This file holds band gaps for 11 crystals of three elements. The values come from PBE0@PBE calculations run in GPAW. The structures used here come from an earlier relaxation with PBE+D3(BJ). The column for mean atomic mass is taken from the formula. No calculation was needed for it.

| crystal | structure | mean atomic mass (u) | band gap (eV) |
|---|---|---|---|
| Ca4AsI5 | I4/mmm | 87.0 | 3.584 |
| BiSbS3 | R3m | 85.4 | 1.315 |
| Zn2BrCl3 | P3m1 | 52.8 | 5.242 |
| CdSbSe3 | C2/m | 94.2 | 1.781 |
| NaHS | P4/nmm | 18.7 | 5.000 |
| LiBiCl4 | C2/m | 59.6 | 4.463 |
| BiSbI6 | P312 | 136.5 | 3.055 |
| LiPO3 | R3m | 17.2 | 5.820 |
| ZnPbI4 | P3m1 | 130.0 | 2.700 |
| HfSn2Se6 | C2/m | 98.9 | 1.313 |
| Hf4SeS7 | P3m1 | 84.8 | 1.910 |

Crystals with a larger band gap mostly have a lower mean atomic mass. There are exceptions. Compare BiSbI6 and BiSbS3. BiSbI6 has the larger band gap, 3.055 eV against 1.315 eV. But its mean atomic mass is higher, 136.5 u against 85.4 u. The largest band gap belongs to LiPO3 (5.820 eV). The smallest band gap belongs to HfSn2Se6 (1.313 eV). Of the crystals listed, 3 contain selenium. On average their band gap is 1.668 eV. The other crystals average 3.897 eV.